For 14 crystals of space group P3m1, the table gives the net spin moment per atom, degree of spin polarisation near the Fermi level and density of states near the Fermi level as calculated with LDA in FLEUR MaX-R8.1. The crystal structures had been relaxed with PBE beforehand. The mean atomic mass is not a calculated result. It follows from the formula.

```
crystal   net moment per atom (μB)  degree of spin polarisation (%)  mean atomic mass (u)  DOS within 0.2 eV of the Fermi level (states/eV per atom)
Co2AgRu                       0.72                                4                    82                                                        1.0
Co2AgIr                       0.88                                9                   104                                                        0.9
Co2NiIr                       1.00                               13                    92                                                        1.4
Co2AgRh                       0.95                               20                    82                                                        0.9
Co2NiRh                       1.13                               27                    70                                                        1.3
CoPdGe                        0.26                               27                    79                                                        0.9
NaCoCuS2                      0.43                               31                    42                                                        0.8
VInAsN                        0.22                               37                    64                                                        0.7
AlCoAg                        0.30                               41                    65                                                        0.8
FeCo2Ni                       1.52                               44                    58                                                        1.0
MnGeN2                        0.54                               53                    39                                                        0.5
CoPdPt                        0.85                               63                   120                                                        1.2
CoCuPd                        0.64                               66                    76                                                        1.1
CoNiPd                        0.91                               71                    75                                                        1.3
```

In the table, FeCo2Ni has the largest net spin moment per atom, at 1.52 μB, and VInAsN has the smallest net spin moment per atom, at 0.22 μB. In most cases, a crystal whose density of states near the Fermi level is higher also has a larger net spin moment per atom. Compare CoCuPd with Co2AgRh: the density of states near the Fermi level is 1.1 states/eV per atom and 0.9 states/eV per atom, so CoCuPd has the higher density of states near the Fermi level. The net spin moment per atom of CoCuPd (0.64 μB) is nevertheless smaller than that of Co2AgRh (0.95 μB). For the 4 crystals that contain nickel, the net spin moment per atom averages 1.14 μB, compared with 0.58 μB for all others.